Results for crystals of space group P3m1: Young's modulus, bulk modulus and density

We calculated the Young's modulus, bulk modulus and density of 12 crystals of space group P3m1 with PET-OMat-S+D3(BJ) in UPET 0.3.1 and give the results in the table. Unlike the other columns, the mean atomic mass comes from the formula, not from the calculations.

```
crystal     Young's modulus (GPa)  bulk modulus (GPa)  mean atomic mass (u)  density (g/cm³)
Hg2TeS                         25               44.26                 140.2            7.631
Al4Se3S                        40               29.83                  47.1            3.298
BiSbS2                         49               39.43                  98.7            6.298
PtSnS4                         68               45.60                  73.7            6.024
Zn3HgSeS3                      70               65.74                  71.5            5.455
Hf2SeS3                        70               41.85                  88.7            6.632
CaMg2BiAs                      71               45.38                  74.5            4.789
Ga2InAs3                       79               60.25                  79.8            5.341
Al2SbAs                        80               61.56                  62.7            4.022
Mo4Te3Se5                      85               50.10                  96.8            7.553
Al2InP3                       102               79.62                  43.6            3.309
AlGa2In3N6                    184              148.51                  49.6            6.146
```

The highest Young's modulus in the set belongs to AlGa2In3N6 at 184 GPa, the lowest to Hg2TeS at 25 GPa. Crystals with a higher Young's modulus mostly have a higher bulk modulus as well, though not in every case. Compare Mo4Te3Se5 and Zn3HgSeS3: the Young's modulus is 85 GPa for Mo4Te3Se5 and 70 GPa for Zn3HgSeS3, while the bulk modulus is 50.10 GPa and 65.74 GPa. So here the higher Young's modulus goes with the lower bulk modulus.